The values in the table below are the effective electron mass and effective hole mass of 14 crystals of four elements, calculated with PBEsol using CP2K. The geometries come from an earlier relaxation with PBE, not from these calculations.

| crystal | structure | electron mass (mₑ) | hole mass (mₑ) |
|---|---|---|---|
| Sc2Al3BN6 | P3m1 | 0.676 | 1.3 |
| ZnCdCo4O8 | F-43m | 0.997 | 3.8 |
| Si2GePbO8 | Pm | 0.294 | 4.2 |
| TiSi2SnO8 | Pm | 0.940 | 1.6 |
| Hf2SiGeO8 | C2/m | 0.377 | 1.7 |
| Si3Ge2SnN8 | Pm | 0.348 | 2.1 |
| Sc4Al3InN8 | C2/m | 0.466 | 0.4 |
| YSc2InN4 | R3m | 0.401 | 0.4 |
| BaMgC2O6 | R-3c | 1.120 | 4.6 |
| YSc2In2N5 | R3m | 0.347 | 0.4 |
| Y2Al3BN6 | P3m1 | 0.246 | 0.9 |
| Li2GeSeS2 | Cc | 0.462 | 1.3 |
| ZnSn2PbO4 | I4mm | 0.461 | 0.9 |
| RbNaAu6S4 | Cm | 0.351 | 1.8 |

Although the effective electron mass of Si3Ge2SnN8 (0.348 mₑ) is close to that of YSc2In2N5 (0.347 mₑ), the two crystals are quite far apart in effective hole mass, with 2.1 mₑ against 0.4 mₑ. Between the effective electron mass and the effective hole mass I can see no clear relation in this table. The mean effective hole mass is 0.4 mₑ for the 3 crystals that contain indium and 2.2 mₑ for all the others.